# Density of states near the Fermi level, mean nearest-neighbour distance and degree of spin polarisation near the Fermi level of crystals that contain barium

The table below lists density of states near the Fermi level, mean nearest-neighbour distance and degree of spin polarisation near the Fermi level for 6 crystals that contain barium, all calculated with PBE in VASP 6.6.1.

```
crystal              DOS within 0.2 eV of the Fermi level (states/eV per atom)  mean nearest-neighbour distance (Å)  degree of spin polarisation (%)
Ba2VSiO6 (P4/mmm)                                                         0.27                               2.0627                            100.0
Ba2TaMnO6 (P4/mmm)                                                        0.07                               2.1588                             97.8
Ba2NbRuO6 (Fm-3m)                                                         0.34                               2.1898                             84.9
Ba2CaOsO6 (Fm-3m)                                                         0.48                               2.1854                             84.2
BaSrZrRuO6 (Pmmm)                                                         0.24                               2.1940                             65.1
BaSrFeBiSe6 (F-43m)                                                       0.89                               2.7280                             18.2
```

Of all crystals in the table, BaSrFeBiSe6 has the largest mean nearest-neighbour distance (2.7280 Å) and Ba2VSiO6 the smallest mean nearest-neighbour distance (2.0627 Å). Mean nearest-neighbour distance and degree of spin polarisation near the Fermi level tend to move in opposite directions here: where the mean nearest-neighbour distance is larger, the degree of spin polarisation near the Fermi level is mostly lower. Not every pair follows it. For Ba2NbRuO6 the mean nearest-neighbour distance is 2.1898 Å and for Ba2CaOsO6 it is 2.1854 Å, but the degree of spin polarisation near the Fermi level of Ba2NbRuO6 (84.9 %) is higher than that of Ba2CaOsO6 (84.2 %).